For 13 crystals that contain platinum I calculated the mean nearest-neighbour distance, Young's modulus and longitudinal speed of sound with SevenNet-l3i5 in SevenNet 0.13.0. The results are in the table that follows.

| crystal | mean nearest-neighbour distance (Å) | Young's modulus (GPa) | longitudinal speed of sound (km/s) |
|---|---|---|---|
| SrZnPt (Ima2) | 2.7674 | 46 | 3.14 |
| ThPtSn (half-Heusler) | 2.9542 | 68 | 3.40 |
| Mn3Zn4Pt (Cmmm) | 2.6497 | 80 | 3.79 |
| AgPt (P4/mmm) | 2.8119 | 106 | 3.70 |
| AgPt2Ir (C2/m) | 2.7315 | 130 | 3.60 |
| Ta3Nb3AlPt (R3) | 2.6686 | 130 | 4.56 |
| AgPt3 (Cu3Au type) | 2.8341 | 138 | 3.84 |
| PdPt3 (Cu3Au type) | 2.8064 | 162 | 4.05 |
| Mn3Ni7PdPt (Pmmm) | 2.5071 | 182 | 5.22 |
| PtW (Pmma) | 2.7544 | 204 | 4.41 |
| Ni3Pt (Cu3Au type) | 2.5805 | 205 | 4.98 |
| NiPt2Ir2 (C2/m) | 2.6283 | 223 | 4.26 |
| Mn3Pt (Cu3Au type) | 2.5964 | 225 | 5.56 |

Sorting the table by Young's modulus puts most crystals in a similar order by longitudinal speed of sound, so a higher Young's modulus usually means a higher longitudinal speed of sound. An example against the trend: NiPt2Ir2 has a higher Young's modulus than Mn3Ni7PdPt, 223 GPa compared with 182 GPa, and still a lower longitudinal speed of sound, 4.26 km/s compared with 5.22 km/s. A further counterexample is PdPt3 compared with Ta3Nb3AlPt. The Young's modulus of PdPt3 is higher (162 GPa vs. 130 GPa), while its longitudinal speed of sound of 4.05 km/s is lower than the 4.56 km/s I computed for Ta3Nb3AlPt.